Using r2SCAN in VASP, we calculated the maximum atomic spin moment and band gap on the k-point mesh of 11 crystals of space group Fmmm, which the table below summarizes. The crystal structures were relaxed beforehand, with PBE+U. A gap below 0.1 eV counts as zero. The mean atomic mass is listed for reference. It was not computed. It is fixed by the formula.

```
crystal       mean atomic mass (u)  max. spin moment of an atom (μB)  gap on the k-point mesh (eV)
Sr4Sc2Co2O9                   41.3                              2.46                           1.6
Ba4La2Co6O13                  55.5                              2.50                           1.0
Ba2LiFe3O6                    45.4                              3.55                           1.0
Ba4Sc2Ni2O9                   53.0                              1.33                           0.8
NaCa2Co3O6                    31.3                              1.30                           0.7
Sr2CdNi3O6                    46.6                              1.51                           0.3
Ba2LiMn3O6                    45.2                              3.23                           0.1
Sr2MnFeO5                     40.7                              3.93                           0.0
NaCr3AgO7                     33.2                              2.42                           0.0
Ba2InNiO5                     58.7                              1.52                           0.0
K2NaCo2F7                     29.3                              2.71                           0.0
```

Now compare mean atomic mass and maximum atomic spin moment. In this table there is no clear relation between them. Take Sr4Sc2Co2O9 and Sr2MnFeO5. By mean atomic mass they are almost twins, at 41.3 u and 40.7 u. By maximum atomic spin moment they differ clearly, at 2.46 μB and 3.93 μB.